# Density of states near the Fermi level and density across crystals of space group P4/mmm

This page collects the calculated density of states near the Fermi level and density of 13 crystals of space group P4/mmm, obtained with PBE in GPAW 26.7.0.

| crystal | DOS within 0.2 eV of the Fermi level (states/eV per atom) | density (g/cm³) |
|---|---|---|
| Cs2WCl2F4 | 0.93 | 4.540 |
| AlIn | 0.43 | 5.326 |
| Al5Pt | 0.38 | 5.713 |
| Mn2TeSe | 0.57 | 6.057 |
| KNb2BiO6 | 0.43 | 6.622 |
| VRuSi2 | 0.84 | 6.706 |
| InCuTe2 | 0.51 | 6.966 |
| KNaAu2 | 0.15 | 7.035 |
| HfZn5Ni | 0.43 | 8.435 |
| InBi | 0.56 | 8.869 |
| GaCd2Ni3 | 0.53 | 9.127 |
| TaNbGe2 | 0.70 | 9.575 |
| NiHg | 0.65 | 13.728 |

In this table, density of states near the Fermi level and density show no clear relation. At 0.93 states/eV per atom, the density of states near the Fermi level of Cs2WCl2F4 is the highest in the table. At 0.15 states/eV per atom, that of KNaAu2 is the lowest.